Calculated Poisson's ratio, density of states near the Fermi level and Young's modulus of crystals of two elements

This table records the Poisson's ratio, density of states near the Fermi level and Young's modulus calculated for 6 crystals of two elements. VASP 6.6.1 was used with LDA throughout.

| crystal | Poisson's ratio | DOS within 0.2 eV of the Fermi level (states/eV per atom) | Young's modulus (GPa) |
|---|---|---|---|
| InAg3 (Cu3Au type) | 0.39 | 0.284 | 82 |
| Ag3Sn (Cu3Au type) | 0.39 | 0.285 | 79 |
| HfN (rock salt) | 0.26 | 0.294 | 454 |
| LiZn (Fd-3m) | 0.25 | 0.295 | 84 |
| Li3Zn (Fm-3m) | 0.34 | 0.440 | 28 |
| TaNb (CsCl type) | 0.39 | 1.428 | 139 |

No clear relation between the Poisson's ratio and the density of states near the Fermi level was seen in this table. Of the crystals in the table, TaNb had the highest density of states near the Fermi level, at 1.428 states/eV per atom, and InAg3 the lowest, at 0.284 states/eV per atom.